Crystals of space group I-42m that contain oxygen: lattice parameter c, maximum zone-centre phonon frequency without LO shift, density and minimum optical phonon frequency

The table below lists the lattice parameter c, maximum zone-centre phonon frequency without LO shift, density and minimum optical phonon frequency of 14 crystals of space group I-42m that contain oxygen, which we calculate with PET-OMat-S in UPET.

```
crystal,c (Å),"max. phonon at Γ, no LO shift (cm⁻¹)",density (g/cm³),min. optical phonon at Γ (cm⁻¹)
Na3VO4,9.69,790.2,2.465,135
Zr2HfNbO8,10.44,662.1,7.110,40
NaLaHf2O6,8.30,805.1,7.581,-121
Zr2HfVO8,10.52,708.5,6.643,82
LaScAl2O6,7.49,746.0,5.318,-214
NaHf2FeO6,8.12,843.2,7.158,-236
LaYTi2O6,7.96,600.4,5.768,-151
LuYAl2O6,7.42,782.2,6.780,-197
LaAl2BiO6,7.68,721.2,7.477,-121
RbV2BiO6,7.83,748.9,6.725,-621
ScTi2AgO6,7.85,776.7,5.172,-211
Na3PO4,9.17,954.3,2.424,129
LaLuAl2O6,7.56,743.1,7.273,-162
Li3BiO4,9.23,575.2,4.885,192
```

The minimum optical phonon frequency is highest for Li3BiO4, at 192 cm⁻¹, and lowest for RbV2BiO6, at -621 cm⁻¹. On the whole, the lattice parameter c rises with the minimum optical phonon frequency, with some exceptions. Compared with RbV2BiO6, LuYAl2O6 has a higher minimum optical phonon frequency, -197 cm⁻¹ against -621 cm⁻¹, but a lattice parameter c that is smaller, 7.42 Å against 7.83 Å.

The table lists imaginary phonon frequencies as negative numbers. Any negative value therefore marks a structure that is not stable in this form.